Each of the 11 crystals of space group P4/mmm below is given with its maximum atomic spin moment and volume per atom. These were calculated with PBE in VASP 6.6.1.

| crystal | max. spin moment of an atom (μB) | volume per atom (Å³) |
|---|---|---|
| AlFePt2 | 2.82 | 14.4 |
| Ba2VSiO6 | 1.01 | 11.8 |
| Co2Ni9Pt | 1.78 | 11.3 |
| DyBi2O4F | 4.83 | 16.0 |
| Sr3Fe2CoO6 | 2.96 | 13.5 |
| Fe4Cu17Pd7 | 2.85 | 12.9 |
| BaTi3O6 | 1.45 | 12.2 |
| MnGa | 2.54 | 13.5 |
| TaAl4Co15 | 1.69 | 11.5 |
| NbIn3Ni12 | 0.26 | 12.8 |
| LaTiAl2O6 | 0.99 | 10.3 |

Of these crystals, DyBi2O4F has the largest volume per atom, at 16.0 Å³. LaTiAl2O6 has the smallest volume per atom, at 10.3 Å³. A larger maximum atomic spin moment goes with a larger volume per atom in most cases here. Compare Co2Ni9Pt and NbIn3Ni12. The maximum atomic spin moment is larger for Co2Ni9Pt (1.78 μB) than for NbIn3Ni12 (0.26 μB). The volume per atom is smaller for Co2Ni9Pt (11.3 Å³) than for NbIn3Ni12 (12.8 Å³). The volumes here come from PBE. They are usually slightly larger than measured, and the densities slightly lower.